The following table summarizes the band gaps of 10 crystals of space group R3c that contain oxygen, as calculated with FLEUR MaX-R8.1 at the LDA (VWN) level. The structures used here were obtained from a preceding relaxation with PBEsol. Unlike the other columns, the mean atomic mass is determined by the composition alone and was not calculated.

<table>
<tr><th>crystal</th><th>band gap (eV)</th><th>mean atomic mass (u)</th></tr>
<tr><td>AlInO3</td><td>2.4</td><td>38</td></tr>
<tr><td>ScInO3</td><td>2.8</td><td>42</td></tr>
<tr><td>GaInO3</td><td>1.7</td><td>47</td></tr>
<tr><td>ScGaO3</td><td>3.9</td><td>33</td></tr>
<tr><td>AlGaO3</td><td>3.9</td><td>29</td></tr>
<tr><td>ScBiO3</td><td>3.1</td><td>60</td></tr>
<tr><td>BiFeO3</td><td>0.0</td><td>63</td></tr>
<tr><td>MgTiO3</td><td>3.4</td><td>24</td></tr>
<tr><td>AlBiO3</td><td>2.8</td><td>57</td></tr>
<tr><td>MgSiO3</td><td>5.4</td><td>20</td></tr>
</table>

A larger band gap is generally accompanied by a lower mean atomic mass, although the trend is not strict. Contrary to this tendency, ScBiO3 has a larger band gap than AlInO3 (3.1 eV against 2.4 eV), while its mean atomic mass is higher (60 u against 38 u).

Of all entries, MgSiO3 shows the largest band gap (5.4 eV) and BiFeO3 the smallest (0.0 eV). Averaged over the 3 crystals that contain bismuth, the band gap is 2.0 eV. For the rest of the table, the average is 3.4 eV. The band gaps obtained with LDA (VWN) are usually underestimated relative to measurement.